**Crystals of four elements: effective electron mass and elastic constant C44**

This table gives effective electron mass and elastic constant C44 for 11 crystals of four elements. They were computed in the unnamed code at the r2SCAN level.

```
crystal     structure  electron mass (mₑ)  C44 (GPa)
AlIn3Sb3As        R3m                0.03      22.69
Zn3CdTe3Se       P3m1                0.13      17.70
GaAg2BSe4         I-4                0.13       9.96
GaInCdSe4         I-4                0.15      25.94
Cs2AlCuBr6      Fm-3m                0.22      19.49
MgGaInO4          R3m                0.27      75.14
Ba3Hf2PbO9     P4/mmm                0.35      86.36
AlGaCu2O4        R-3m                0.57      36.87
ZrHfGe2O8         I-4                1.04      82.48
LuNbGe2O8       I-4m2                2.13      84.59
Y2AlGaO6           R3                2.64      99.39
```

The effective electron mass and the elastic constant C44 tend to rise together: a larger effective electron mass usually goes with a higher elastic constant C44. The tendency does not hold for ZrHfGe2O8 and Ba3Hf2PbO9. Although the effective electron mass of ZrHfGe2O8, 1.04 mₑ, is larger than that of Ba3Hf2PbO9, 0.35 mₑ, its elastic constant C44 of 82.48 GPa is lower than the 86.36 GPa of Ba3Hf2PbO9.